**Band gaps of crystals that contain oxygen**

For 10 crystals that contain oxygen, the table gives the band gaps as calculated with r2SCAN in VASP 6.6.1. All structures come from a prior relaxation with PBEsol. Unlike the other values, the mean atomic mass follows directly from the formula.

| crystal | structure | band gap (eV) | mean atomic mass (u) |
|---|---|---|---|
| SrCuPbO4 | I4mm | 0.0 | 60.34 |
| CaCuPbO4 | I4mm | 0.0 | 53.55 |
| Ba3HfSn2O9 | Cmmm | 3.0 | 64.79 |
| Sr2TiMoO6 | P4/mmm | 0.0 | 41.51 |
| ZrMoO5 | I4mm | 1.2 | 38.17 |
| Sc2O3 | C2/m | 4.1 | 27.58 |
| KScSn2O6 | Amm2 | 2.0 | 41.75 |
| KSrHfBiO6 | F-43m | 2.1 | 61.02 |
| NbWO5 | I4mm | 0.0 | 50.96 |
| BaSr3Cu4O8 | Cm | 0.0 | 48.90 |

For the 3 crystals that contain copper, the mean band gap is 0.0 eV. For all others it is 1.8 eV. Across the table, band gap and mean atomic mass vary without a clear pattern between them.